**Comparison of crystals of space group I4/mmm by density of states near the Fermi level, lattice parameter a and density**

The table lists the density of states near the Fermi level, lattice parameter a and density of 7 crystals of space group I4/mmm, calculated with vdW-DF3-opt2 in Quantum ESPRESSO. The mean atomic mass is not a calculated result but follows directly from the chemical formula.

\begin{tabular}{lrrrr}
\hline
crystal & DOS within 0.2 eV of the Fermi level (states/eV per atom) & mean atomic mass (u) & a (Å) & density (g/cm³) \\
\hline
TaAl3 & 0.17 & 65.47 & 3.85 & 6.8 \\
AlCd2Cu5 & 0.24 & 71.19 & 4.16 & 8.5 \\
AlCu5Hg2 & 0.25 & 93.24 & 4.23 & 10.9 \\
Zn2AlCu5 & 0.27 & 59.43 & 3.73 & 8.0 \\
AgAu3 & 0.28 & 174.69 & 4.10 & 16.8 \\
Sr2WO4 & 0.33 & 60.44 & 3.92 & 7.1 \\
InAuSn & 0.45 & 143.50 & 4.17 & 10.2 \\
\hline
\end{tabular}

AlCu5Hg2 has the largest lattice parameter a in the table, at 4.23 Å, and Zn2AlCu5 the smallest, at 3.73 Å. Ordered by mean atomic mass, the crystals fall roughly into the same order of lattice parameter a. AgAu3 is an exception: its mean atomic mass is higher than that of AlCu5Hg2 (174.69 u against 93.24 u), yet its lattice parameter a is smaller (4.10 Å against 4.23 Å).